### Calculated lattice parameter a, elastic constant C44, formation energy and bulk modulus of crystals of space group I4mm that contain ruthenium

The table lists the lattice parameter a, elastic constant C44, formation energy and bulk modulus of 8 crystals of space group I4mm that contain ruthenium, calculated with PET-OMat-S in UPET. These results do not establish that every crystal listed can be synthesised. Some of the crystals are known only from calculations.

```
crystal    a (Å)  C44 (GPa)  formation energy (eV/atom)  bulk modulus (GPa)
CoIrRuSi6   3.84      59.26                     -0.3980              161.93
CoNiRuSi6   3.81      65.97                     -0.3761              149.55
NiRhRu      2.67     166.78                      0.0720              241.48
CoPdRuSi6   3.82      47.22                     -0.3346              143.78
CoPtRuSi6   3.86      46.77                     -0.4069              156.14
Fe2Ni2Ru    2.56     124.63                      0.0551              177.28
CoRhRu      2.66     188.26                      0.1006              216.07
NiIrRu      2.69     182.36                      0.0493              264.01
```

The elastic constant C44 ranges from 46.77 GPa for CoPtRuSi6 to 188.26 GPa for CoRhRu. As a tendency, the formation energy increases with the elastic constant C44. An exception appears when CoIrRuSi6 is compared with CoPdRuSi6. With an elastic constant C44 of 59.26 GPa against 47.22 GPa, CoIrRuSi6 has the higher elastic constant C44, while its formation energy (-0.3980 eV/atom) is lower than that of CoPdRuSi6 (-0.3346 eV/atom). The elastic constant C44 drops steadily along CoNiRuSi6 65.97 GPa, CoPdRuSi6 47.22 GPa, CoPtRuSi6 46.77 GPa, where one element moves down its group. Averaged over the 4 crystals that contain silicon, the elastic constant C44 is 54.80 GPa. The remaining crystals average 165.51 GPa.